### Results for crystals that contain nickel: maximum zone-centre phonon frequency without LO shift, shear modulus, transverse speed of sound and bulk modulus

SevenNet calculations at the SevenNet-0 level provide the maximum zone-centre phonon frequency without LO shift, shear modulus, transverse speed of sound and bulk modulus listed here for 9 crystals that contain nickel.

| crystal | structure | max. phonon at Γ, no LO shift (cm⁻¹) | shear modulus (GPa) | transverse speed of sound (km/s) | bulk modulus (GPa) |
|---|---|---|---|---|---|
| Ni2PtSi6 | P-3m1 | 362 | 13.9 | 1.49 | 157.21 |
| NiPt3S4 | Pmmm | 412 | 21.1 | 1.55 | 115.79 |
| NiPtSiGe | Pmn2_1 | 373 | 26.7 | 1.62 | 140.46 |
| FeNiPtIr | P2/m | 211 | 56.0 | 1.89 | 251.60 |
| NiCu3Pt2 | Cm | 247 | 55.5 | 2.02 | 197.54 |
| CaNi4Si2Pb | P-6m2 | 360 | 28.4 | 2.04 | 77.55 |
| MnGaNiRh | Pmmm | 217 | 38.6 | 2.08 | 139.29 |
| Ni3IrSi3Ge | Pm | 375 | 36.2 | 2.09 | 165.70 |
| Fe2CoNi | Pmm2 | 263 | 48.6 | 2.41 | 153.08 |

As a rule, a higher maximum zone-centre phonon frequency without LO shift goes with a lower shear modulus in this table, though not in every case. Against the tendency, Ni3IrSi3Ge has a higher maximum zone-centre phonon frequency without LO shift than Ni2PtSi6 (375 cm⁻¹ against 362 cm⁻¹) and still a shear modulus that is higher, 36.2 GPa against 13.9 GPa.